Surface energy, mean nearest-neighbour distance, work function and density of states near the Fermi level for films that contain aluminium, as calculated

Calculations with r2SCAN in VASP give the surface energy, mean nearest-neighbour distance, work function and density of states near the Fermi level for the 12 films that contain aluminium in the table below.

```
crystal         crystal structure    film  surface energy (J/m²)  mean nearest-neighbour distance (Å)  work function (eV)  DOS within 0.2 eV of the Fermi level (states/eV per atom)
AlCu3(100)                   Pmmn   8.3 Å                   1.49                                2.530                 4.9                                                       0.35
Al2CuIr(110)                 Cmme   6.4 Å                   1.78                                2.511                 4.8                                                       0.46
TiAlCoCu(110)                Pmm2   4.4 Å                   1.66                                2.377                 4.6                                                       0.83
TiTaAl2C4(010)               C2/m   4.6 Å                   3.08                                2.108                 4.6                                                       0.47
NbAlCo2(110)               P4/mmm   7.8 Å                   2.59                                2.479                 4.5                                                       1.05
NbAl3(100)                 I4/mmm   5.7 Å                   2.19                                2.698                 4.4                                                       0.57
TiAlNi2(110)              Heusler   4.1 Å                   2.01                                2.393                 4.3                                                       1.02
Al3Ir(11-20)                 R-3m   8.6 Å                   1.62                                2.567                 4.3                                                       0.43
Al3Cu(111)             Cu3Au type   9.0 Å                   0.80                                2.671                 4.0                                                       0.35
Al3Ru2(101)                I4/mmm   9.0 Å                   2.72                                2.501                 3.9                                                       0.35
Sc3Al(0001)              P6_3/mmc   5.0 Å                   1.36                                2.969                 3.8                                                       1.44
NaAlGe(100)                P4/nmm  10.4 Å                   0.66                                2.736                 3.6                                                       0.14
```

In most of the table, the mean nearest-neighbour distance falls as the surface energy rises, so that a higher surface energy tends to come with a smaller mean nearest-neighbour distance. One exception: NbAl3(100) has a higher surface energy than AlCu3(100) (2.19 J/m² against 1.49 J/m²), while its mean nearest-neighbour distance is larger (2.698 Å against 2.530 Å).